For 9 elemental crystals I calculated the volume per atom and density with HCTH407, using ABACUS, and collected the results below.

```
crystal  structure  volume per atom (Å³)  density (g/cm³)
Mo             bcc                  15.3            10.43
Sn         diamond                  38.5             5.12
Li             bcc                  20.8             0.55
Na             bcc                  39.3             0.97
W              bcc                  15.5            19.67
Nb             bcc                  17.6             8.74
K              bcc                  78.5             0.83
V              bcc                  13.2             6.39
Pd             fcc                  15.3            11.52
```

On the whole, density goes down as volume per atom goes up: where the volume per atom is larger, the density tends to be lower. This does not hold for W and V, though: the volume per atom of W is larger (15.5 Å³ compared with 13.2 Å³), yet its density is higher than that of V (19.67 g/cm³ compared with 6.39 g/cm³). Why is W denser than V when its atoms take up more room? Its atoms are heavier on average, 184 u compared with 51 u. Since density is the mean atomic mass divided by the volume per atom, that is enough to explain it.